## Results for crystals of space group Cmmm: minimum direct gaps

The following table lists 12 crystals of space group Cmmm together with their minimum direct gaps, values that were obtained from GLLB-SC calculations carried out in GPAW 26.7.0. The calculations start from crystal structures that had already been relaxed with PBEsol. The column of mean atomic masses stands apart from the rest, as these values follow from the formula rather than from the calculations.

```
crystal	minimum direct gap (eV)	mean atomic mass (u)
Hf3SnO8	4.6	65
ZrHfO4	6.7	56
NbInO4	4.3	45
HfSiO4	4.5	45
Y3AlN4	1.9	44
Sc3InN4	2.4	38
SnSiO4	4.5	35
TiGeO4	3.2	31
ZrSiO4	4.0	31
YAl7N8	5.6	24
Mg5ZnO6	6.1	24
TiSiO4	3.0	23
```

- Within this set, ZrHfO4 has the largest minimum direct gap, at 6.7 eV, whereas Y3AlN4 has the smallest minimum direct gap, at 1.9 eV.
- For the crystals considered here, knowing the mean atomic mass says little about the minimum direct gap, as no consistent relation between them can be seen.
- A steady rise in the minimum direct gap is found along TiSiO4 3.0 eV, ZrSiO4 4.0 eV, HfSiO4 4.5 eV, where one element is exchanged for the next one down its group.
- Taken as a group, the 3 crystals that contain hafnium show a mean minimum direct gap of 5.3 eV, compared with 3.9 eV for the others.